Calculated values of defect formation energy and maximum gap near the Fermi level for 10 point defects in crystals that contain gallium follow. Method: PBEsol. Program: Quantum ESPRESSO.

| crystal | crystal structure | defect | defect formation energy (eV) | max. gap near the Fermi level (eV) |
|---|---|---|---|---|
| GaInO3 | R3c | In-on-Ga antisite, cell of 40 atoms | 0.90 | 1.731 |
| AlGa6InN8 | Pm | In interstitial, cell of 33 atoms | 9.12 | 0.800 |
| Ga2InAs2P | Imm2 | Ga-on-P antisite, cell of 30 atoms | 2.04 | 0.220 |
| Al2Ga2SiO8 | C2/m | O vacancy (next to 1 Al and 2 Si), cell of 38 atoms | 6.05 | 2.587 |
| Al5GaSb4P2 | Cm | Ga interstitial, cell of 37 atoms | 1.23 | 0.511 |
| Al3Ga2InN6 | Cm | Al vacancy (site 1 of 3), cell of 35 atoms | 9.46 | 1.419 |
| Ga2AsP | R3m | Ga vacancy (next to 1 As and 3 P), cell of 31 atoms | 3.74 | 0.888 |
| GaAlN2 | P3m1 | N interstitial, cell of 49 atoms | 4.60 | 1.535 |
| Sc2GaInO6 | P-3m1 | Cu interstitial, cell of 31 atoms | 1.68 | 0.849 |
| GaN | wurtzite | N-on-Ga antisite, cell of 36 atoms | 8.75 | 0.972 |

The Ga-on-P antisite in Ga2InAs2P sits at the bottom in maximum gap near the Fermi level with 0.220 eV. The O vacancy in Al2Ga2SiO8 sits at the top with 2.587 eV. In this set, the defect formation energy is no guide to the maximum gap near the Fermi level.

Defect energies are for neutral defects and for atoms exchanged with the pure elements.